**A computational survey of effective hole mass, volume per atom and formation energy in crystals of three elements**

We report the effective hole mass, volume per atom and formation energy of 12 crystals of three elements, calculated at the PBE level with SIESTA 5.4.2.

```
crystal	hole mass (mₑ)	volume per atom (Å³)	formation energy (eV/atom)
ZrSn3C4 (P-43m)	0.718	16.9	0.60
GaB3As4 (P-43m)	0.200	16.6	0.07
AlIn2P3 (P3m1)	0.205	24.8	-0.34
Al3As2P (P3m1)	0.262	23.0	-0.54
Zn3HgSe4 (P3m1)	0.189	25.0	-0.56
ScInN2 (C2)	0.740	12.4	-0.95
KTlBr2 (P-3m1)	1.066	37.0	-1.58
Mg3Zn2O5 (I4/mmm)	0.895	9.9	-2.25
Ba4Se3S (Pm-3m)	0.485	36.4	-2.27
Ba2SnO4 (Pbam)	1.610	17.5	-2.38
HfSnO4 (P2_1/c)	1.790	12.9	-2.49
BaZrO3 (cubic perovskite)	1.234	15.2	-3.49
```

Values of the effective hole mass range from 0.189 mₑ for Zn3HgSe4 to 1.790 mₑ for HfSnO4. In broad terms, the formation energy tends to be lower where the effective hole mass is larger. Comparing ZrSn3C4 with Zn3HgSe4 illustrates a departure from the trend. With an effective hole mass of 0.718 mₑ against 0.189 mₑ, ZrSn3C4 might be expected to follow the pattern, yet its formation energy of 0.60 eV/atom is higher than the -0.56 eV/atom found for Zn3HgSe4.